**Table of band gaps for crystals of space group I-42m**

This table holds calculated values, not measured ones: the band gaps of 10 crystals of space group I-42m, obtained with PBEsol in FLEUR MaX-R8.1. Before these calculations, I relaxed the crystal structures with r2SCAN. The column for mean atomic mass needs no calculation. It follows from the formula of each crystal.

| crystal | band gap (eV) | mean atomic mass (u) |
|---|---|---|
| Cu2HgSnSe4 | 0.00 | 95 |
| In2CdSnAs4 | 0.00 | 95 |
| Au3PS4 | 0.00 | 94 |
| Cu2HgSiSe4 | 0.00 | 84 |
| ZnCu2GeSe4 | 0.00 | 73 |
| Cu2HgSiS4 | 0.41 | 61 |
| LuScIn2O6 | 1.65 | 55 |
| Al2SnPbO6 | 0.40 | 48 |
| BaCaZr2O6 | 3.66 | 46 |
| Si7Ge | 0.38 | 34 |

Of the crystals in the table, 3 contain oxygen. Their mean band gap is 1.90 eV, while the others average 0.11 eV. On the whole, the band gap is smaller where the mean atomic mass is higher, though not in every case. LuScIn2O6 and Si7Ge go against this: with 55 u against 34 u, LuScIn2O6 has the higher mean atomic mass, while its band gap (1.65 eV) is larger than that of Si7Ge (0.38 eV). I expect the band gaps from PBEsol to be smaller than measured ones, as they usually are. These calculations cannot tell us whether every one of these crystals can actually be made. Some are known only on paper.